### Films with (001) faces: surface energy and work function

For 10 films with (001) faces, we calculated the surface energy and work function with PBE, using GPAW 26.7.0. The results are collected in the table that follows.

```
crystal	crystal structure	film	surface energy (J/m²)	work function (eV)
NbWMo(001)	Cmcm	6.8 Å	2.90	4.622
OsSi(001)	P2_13	4.8 Å	2.43	4.963
Co2Ir(001)	C2/c	10.4 Å	2.19	5.142
CoSi(001)	P2_13	13.3 Å	1.90	4.547
PdWSi(001)	Pnma	7.5 Å	1.72	4.588
ZrSi2(001)	Cmcm	5.5 Å	1.62	4.279
LaMnSi2(001)	Cmcm	8.1 Å	1.35	3.592
AlCu5(001)	P2/m	6.3 Å	1.31	4.802
Al12Mo(001)	Im-3	11.4 Å	1.18	4.049
Ga(001)	Cmce	9.3 Å	0.56	4.102
```

The surface energy and the work function are broadly linked, in that crystals with a higher surface energy mostly show a larger work function. One exception is CoSi(001). Its surface energy of 1.90 J/m² is higher than the 1.31 J/m² of AlCu5(001), but its work function, at 4.547 eV, is smaller than that of AlCu5(001), at 4.802 eV. The largest work function belongs to Co2Ir(001) (5.142 eV), while LaMnSi2(001) has the smallest (3.592 eV).